This table collects calculated density, volume per atom and formation energy for 17 crystals that contain selenium. The calculations used PBE+D3(BJ) and were carried out in GPAW. Unlike the other columns, the mean atomic mass follows from the formula alone.

| crystal | density (g/cm³) | mean atomic mass (u) | volume per atom (Å³) | formation energy (eV/atom) |
|---|---|---|---|---|
| Hf2Pt2Se7S (P3m1) | 8.31 | 111 | 22.19 | -0.8826 |
| Nb3Te5Se (Cm) | 7.62 | 111 | 24.09 | -0.5477 |
| HfSnTeSe3 (Cm) | 6.85 | 110 | 26.73 | -0.7151 |
| ZnHg2SeS2 (I-4m2) | 6.84 | 102 | 24.68 | -0.4122 |
| NbMo3Te4Se4 (P3m1) | 7.57 | 101 | 22.05 | -0.5000 |
| ReMoSe4 (P-3m1) | 8.53 | 100 | 19.40 | -0.3891 |
| HfNbSe4 (P2/m) | 7.33 | 98 | 22.18 | -1.0489 |
| W4Se3S5 (Pm) | 8.54 | 94 | 18.34 | -0.8107 |
| Ta2W2Se3S5 (P3m1) | 8.22 | 94 | 18.98 | -0.9235 |
| Nb4FeSe8 (C2/m) | 7.14 | 81 | 18.95 | -0.8255 |
| Ti3TaSe8 (P-3m1) | 6.43 | 80 | 20.58 | -1.0438 |
| Zr2Se3S (Cm) | 5.29 | 75 | 23.62 | -1.4370 |
| HfTiSe2S2 (Cm) | 5.84 | 75 | 21.24 | -1.3790 |
| Sn2SeS3 (Cm) | 4.92 | 69 | 23.22 | -0.5043 |
| Nb2Mo2SeS7 (P3m1) | 5.17 | 57 | 18.22 | -1.0375 |
| TiSeS (R3m) | 4.52 | 53 | 19.44 | -1.1502 |
| Se3S5 (Cm) | 3.88 | 50 | 21.23 | 0.1355 |

At 8.54 g/cm³, the density of W4Se3S5 is the highest in the set. The density of Se3S5, 3.88 g/cm³, is the lowest. As a rule, the density rises as the mean atomic mass rises, although individual crystals deviate. HfSnTeSe3 is an exception to this: its mean atomic mass is higher than that of W4Se3S5 (110 u against 94 u), yet its density is lower (6.85 g/cm³ against 8.54 g/cm³). HfSnTeSe3 has the heavier atoms of the two and is still less dense than W4Se3S5. Each atom takes up more room (26.73 Å³ against 18.34 Å³), and this accounts for the difference. A further case concerns ZnHg2SeS2 and Ta2W2Se3S5. Here ZnHg2SeS2 has the higher mean atomic mass, 102 u against 94 u for Ta2W2Se3S5, and its density (6.84 g/cm³) is still lower than that of Ta2W2Se3S5 (8.22 g/cm³). The volume per atom explains why ZnHg2SeS2 is the less dense of the two despite its heavier atoms: 24.68 Å³ for ZnHg2SeS2, compared with 18.98 Å³ for Ta2W2Se3S5.